The table below lists the net spin moment per atom, volume per atom and formation energy of 10 crystals of space group P-1 that contain oxygen, all of which were calculated with PBE+U in VASP.

```
crystal    net moment per atom (μB)  volume per atom (Å³)  formation energy (eV/atom)
KFeSi3O8                       0.00                 15.17                       -2.88
MgVGeO5                        0.12                 10.88                       -2.50
NaCoMo2O8                      0.00                 15.40                       -1.92
K4MnSi2O7                      0.36                 17.81                       -2.54
Co3TeO6                        0.00                 11.54                       -1.42
Li3NiB3O7                      0.14                  9.60                       -2.52
Cs4NiO3                        0.25                 27.17                       -1.23
BaYV2O6                        0.30                 12.34                       -3.05
VCoBiO5                        0.38                 14.31                       -1.94
MnAgPO4                        0.00                 13.08                       -2.13
```

In this table, the net spin moment per atom and the formation energy do not seem to be related in any clear way. Taking only the 3 crystals that contain vanadium, the mean net spin moment per atom is 0.27 μB, while for the remaining crystals it is 0.11 μB.